The table lists the band gap and effective hole mass of 13 crystals that contain aluminium, calculated with PBEsol in GPAW 26.7.0. Structure relaxation had been done separately with r2SCAN.

| crystal | band gap (eV) | hole mass (mₑ) |
|---|---|---|
| AlInO3 (R-3) | 2.532 | 2.119 |
| SrHfAl2O6 (P4/mmm) | 2.115 | 1.785 |
| ScAlCuAgS4 (I-4) | 1.500 | 1.288 |
| CaHfAl2O6 (R32) | 3.918 | 0.918 |
| AlCuSeS (P-4) | 1.290 | 0.531 |
| CaAl2C2 (P-3m1) | 0.708 | 0.470 |
| AlGaTe2 (I4/mcm) | 0.336 | 0.389 |
| MgZnAlCuTe4 (I-4) | 1.216 | 0.311 |
| Al2GaAsP2 (Imm2) | 1.387 | 0.263 |
| Zn2AlCuTe4 (I-42m) | 1.048 | 0.235 |
| ZnAlSbTe (R3m) | 1.112 | 0.182 |
| Al2B3Sb5 (C2) | 0.655 | 0.180 |
| Al2GaSb2As (Imm2) | 0.522 | 0.117 |

The values of band gap span from 3.918 eV for CaHfAl2O6 down to 0.336 eV for AlGaTe2. Crystals with a larger effective hole mass tend to have a larger band gap. AlGaTe2 has a larger effective hole mass than ZnAlSbTe, 0.389 mₑ against 0.182 mₑ. Its band gap is nevertheless smaller, 0.336 eV against 1.112 eV. The tendency likewise fails for CaAl2C2 and Al2GaAsP2. With 0.470 mₑ, CaAl2C2 exceeds Al2GaAsP2 (0.263 mₑ) in effective hole mass, yet the band gap of CaAl2C2 (0.708 eV) is smaller than that of Al2GaAsP2 (1.387 eV). The mean band gap is 2.855 eV for the 3 crystals that contain oxygen and 0.977 eV for the others.